VASP was used to calculate band gaps at the rSCAN level for 12 crystals that contain yttrium, and the table reports the values obtained. The geometries are those obtained from an earlier relaxation with PBEsol. The mean atomic mass follows from the chemical formula and is therefore not an output of the calculations.

| crystal | band gap (eV) | mean atomic mass (u) |
|---|---|---|
| YNiBi (half-Heusler) | 0.29 | 118.86 |
| K2YCuI6 (Fm-3m) | 2.28 | 99.20 |
| RbYMg4Sb4 (P2/m) | 0.60 | 75.86 |
| YTaS4 (P2/c) | 1.24 | 66.35 |
| YTaCu2Si4 (P4mm) | 0.00 | 63.66 |
| La3YO6 (Cm) | 4.31 | 60.16 |
| YTaO4 (P2/c) | 4.49 | 55.64 |
| YGaN2 (P-4m2) | 0.83 | 46.66 |
| Y2Ni2S3O3 (P-4m2) | 0.00 | 43.94 |
| YSc3GaN5 (Cm) | 0.87 | 36.35 |
| YVO4 (I4_1/a) | 3.05 | 33.97 |
| YScAlN3 (P2/c) | 0.77 | 33.81 |

The values of mean atomic mass and band gap in the table are not related in a clear way. The 4 crystals that contain oxygen have a mean band gap of 2.96 eV. The others have a mean of 0.86 eV. A close match in mean atomic mass between YVO4 and YScAlN3 (33.97 u, 33.81 u) is accompanied by a clear difference in band gap (3.05 eV, 0.77 eV).